# Effective electron mass, band gap and density for crystals of space group C2, as calculated

The following table holds 9 crystals of space group C2. For each of them the effective electron mass, band gap and density were calculated with PBEsol, and the program used was GPAW 26.7.0.

| crystal | electron mass (mₑ) | band gap (eV) | density (g/cm³) |
|---|---|---|---|
| SiO2 | 0.581 | 5.701 | 1.913 |
| Rb2NaTi2AgO6 | 0.902 | 2.350 | 4.546 |
| ZnGe2SnO7 | 0.245 | 2.036 | 5.415 |
| GeSeS | 0.594 | 1.646 | 4.047 |
| Si2GeSn3N8 | 0.211 | 1.058 | 5.755 |
| Ag6HS2Cl | 0.309 | 0.891 | 6.695 |
| AlCuAs2P2 | 0.262 | 0.844 | 4.501 |
| Zn2Sn2AsP3 | 0.049 | 0.563 | 4.856 |
| AlIn4As3P2 | 0.036 | 0.435 | 4.984 |

As a rule of thumb, a larger band gap goes with a larger effective electron mass in this table, with some exceptions. ZnGe2SnO7 and Ag6HS2Cl go against this. Although ZnGe2SnO7 has the larger band gap of the two (2.036 eV and 0.891 eV), its effective electron mass of 0.245 mₑ is smaller than the 0.309 mₑ of Ag6HS2Cl.

Splitting the table in two, we find a mean effective electron mass of 0.116 mₑ for the 3 crystals that contain phosphorus and of 0.474 mₑ for the rest. Of all the crystals in the table, Rb2NaTi2AgO6 has the largest effective electron mass, 0.902 mₑ, and AlIn4As3P2 the smallest, 0.036 mₑ.

These calculations say nothing about whether each crystal can be made. Several are known only on paper.